### Crystals of space group C2/m that contain silicon: volume per atom, formation energy and density

The following table covers 6 crystals of space group C2/m that contain silicon and gives their volume per atom, formation energy and density as calculated with PBEsol in GPAW 26.7.0. We take the mean atomic mass from the formula. It is not a calculation result.

| crystal | mean atomic mass (u) | volume per atom (Å³) | formation energy (eV/atom) | density (g/cm³) |
|---|---|---|---|---|
| SiGe3O8 | 31 | 9.09 | -1.9888 | 5.7 |
| NbW3Si8 | 72 | 13.65 | -0.4782 | 8.8 |
| VW3Si8 | 69 | 13.23 | -0.4662 | 8.7 |
| TaW3Si8 | 80 | 13.66 | -0.4569 | 9.7 |
| W2MoSi4Ge2 | 80 | 13.88 | -0.3513 | 9.6 |
| W2Si3Ge | 87 | 13.79 | -0.3214 | 10.5 |

Crystals with a larger volume per atom mostly have a higher mean atomic mass as well. One exception is W2MoSi4Ge2 compared with W2Si3Ge. Its volume per atom is larger (13.88 Å³ against 13.79 Å³), while its mean atomic mass is lower (80 u against 87 u).

The volume per atom ranges from 9.09 Å³ for SiGe3O8 up to 13.88 Å³ for W2MoSi4Ge2. Replacing one element by the next in its group raises the volume per atom each time: VW3Si8 13.23 Å³, NbW3Si8 13.65 Å³, TaW3Si8 13.66 Å³.